## Density and mean nearest-neighbour distance of crystals of space group Cm

I calculated the density and mean nearest-neighbour distance of 15 crystals of space group Cm with LDA, using CP2K, and the values are collected in the table below. The column with the mean atomic mass is taken from the formula, not from the calculations.

```
crystal       density (g/cm³)  mean atomic mass (u)  mean nearest-neighbour distance (Å)
Bi3SbTe4S2               7.37                132.32                                2.894
Ge4SnTe5                 6.45                104.72                                2.831
ZnCd3Te4                 5.94                114.13                                2.704
GeSnSb4Te4S4             5.81                 94.07                                2.688
TiAl4Co2                 5.08                 39.09                                2.467
Ga2InSbAsP               5.38                 80.32                                2.434
AlGaIn2AsP3              4.49                 61.77                                2.416
ZnGaCuSe3                5.64                 72.59                                2.373
AlGa4AsP4                4.14                 50.47                                2.349
Zn4SeS3                  4.66                 54.58                                2.313
Si4GeSn2C                4.51                 54.30                                2.179
AlIn2AsN2                5.83                 59.93                                2.080
Al7InP4N4                3.36                 30.23                                2.024
Mg2Zn2CdO5               5.00                 37.18                                1.976
Si2C                     2.90                 22.73                                1.846
```

The spread in density is set by Bi3SbTe4S2, at 7.37 g/cm³, and Si2C, at 2.90 g/cm³. Where the density is higher, the mean atomic mass is mostly higher as well. One case that goes against this is TiAl4Co2 and AlGaIn2AsP3: TiAl4Co2 has the higher density of the two (5.08 g/cm³ against 4.49 g/cm³), yet its mean atomic mass of 39.09 u is lower than the 61.77 u of AlGaIn2AsP3. AlGaIn2AsP3 is less dense than TiAl4Co2 even though its atoms are heavier, because they take up more room: 22.850 Å³ per atom against 12.767 Å³. Take ZnCd3Te4 and AlIn2AsN2: the density hardly differs (5.94 g/cm³ against 5.83 g/cm³), while the mean atomic mass goes from 114.13 u to 59.93 u.